## Computed density and minimum optical phonon frequency of crystals of space group R-3m

The density and minimum optical phonon frequency of 11 crystals of space group R-3m were calculated with PET-MAD-S 1.6 in UPET 0.3.1 and are gathered in the table that follows. The mean atomic mass needs no calculation of this kind, since it is fixed by the formula of each crystal.

\begin{tabular}{lrrr}
\hline
crystal & density (g/cm³) & mean atomic mass (u) & min. optical phonon at Γ (cm⁻¹) \\
\hline
Ag4PbSb2 & 9.047 & 126 & 32.3 \\
CaZrPd4Bi2 & 9.825 & 122 & -30.4 \\
La2ZnGaAg4 & 8.067 & 106 & 21.3 \\
LiBiSe2 & 6.394 & 93 & 55.3 \\
MgAu4S6 & 5.779 & 91 & -60.9 \\
CuBiCl4 & 4.779 & 69 & -87.0 \\
TaSiB2 & 8.672 & 58 & 154.7 \\
BaCdF4 & 5.557 & 54 & 50.5 \\
Mg4SiGe & 2.572 & 33 & 114.2 \\
KScO2 & 3.522 & 29 & 122.0 \\
TiSiN2 & 5.038 & 26 & 258.0 \\
\hline
\end{tabular}

At 258.0 cm⁻¹, the minimum optical phonon frequency of TiSiN2 is the highest listed, whereas that of CuBiCl4, at -87.0 cm⁻¹, is the lowest. Crystals with a higher mean atomic mass tend to have a lower minimum optical phonon frequency, though the trend is not strict. Compare Ag4PbSb2 with CuBiCl4. The former has the higher mean atomic mass, 126 u against 69 u, but its minimum optical phonon frequency is higher, 32.3 cm⁻¹ against -87.0 cm⁻¹. The phonon frequencies below include negative entries, which by convention mark imaginary modes and indicate that this form of the structure is not stable.